Minimum optical phonon frequency, Young's modulus and bulk modulus for crystals of three elements

Calculations with MACE-MPA-0 in MACE 0.3.16 gave the minimum optical phonon frequency, Young's modulus and bulk modulus shown here. The table contains 11 crystals of three elements.

| crystal | min. optical phonon at Γ (cm⁻¹) | Young's modulus (GPa) | bulk modulus (GPa) |
|---|---|---|---|
| LaAuSe2 (Pnnm) | 30 | 36 | 40.9 |
| Cu5PtSn6 (C2/m) | 46 | 67 | 75.9 |
| AuPd5C2 (C2) | 52 | 82 | 127.7 |
| Ni2AsP (C2/m) | 65 | 144 | 131.8 |
| NiIrGe2 (Pmn2_1) | 74 | 161 | 149.9 |
| IrMoO5 (Amm2) | 38 | 134 | 151.2 |
| AlGa5N6 (Cm) | 138 | 252 | 158.2 |
| PdPt3Si4 (Amm2) | 77 | 185 | 181.1 |
| MoSiGe (Pnma) | 109 | 298 | 190.6 |
| FeCoNi6 (Pmm2) | 139 | 250 | 209.9 |
| NbVN2 (Pmm2) | 111 | 336 | 313.8 |

The highest Young's modulus in the table belongs to NbVN2, at 336 GPa. The lowest belongs to LaAuSe2, at 36 GPa. A higher Young's modulus tends to go with a higher bulk modulus. The rule does not hold for every pair. Against the trend, the bulk modulus of Ni2AsP is lower than that of IrMoO5, at 131.8 GPa against 151.2 GPa. This holds although the Young's modulus of Ni2AsP is higher, at 144 GPa against 134 GPa.